The table below lists the calculated elastic constant C44, shear modulus and density of states near the Fermi level of 10 crystals that contain silicon. All values were obtained with PBE in the unnamed code.

| crystal | C44 (GPa) | shear modulus (GPa) | DOS within 0.2 eV of the Fermi level (states/eV per atom) |
|---|---|---|---|
| TiWSi2 (P-6m2) | 135.4 | 81.59 | 0.47 |
| NbSi2 (P6_222) | 133.1 | 141.31 | 0.39 |
| NbSi2 (P6_422) | 133.1 | 141.31 | 0.39 |
| ZrNiRuSi2 (I-4m2) | 90.4 | 93.81 | 0.49 |
| NiSi2 (fluorite) | 70.0 | 47.97 | 0.30 |
| NiSi (P2_13) | 66.1 | 45.01 | 0.34 |
| LiRh2Si2 (P4/mbm) | 60.0 | 68.86 | 0.24 |
| BaEuSi4 (P-3m1) | 52.3 | 37.27 | 0.54 |
| BaSrSi4 (P-3m1) | 44.7 | 36.00 | 0.27 |
| Co2Si (antifluorite) | 33.1 | 45.07 | 1.40 |

Knowing the density of states near the Fermi level of one of these crystals says little about its shear modulus.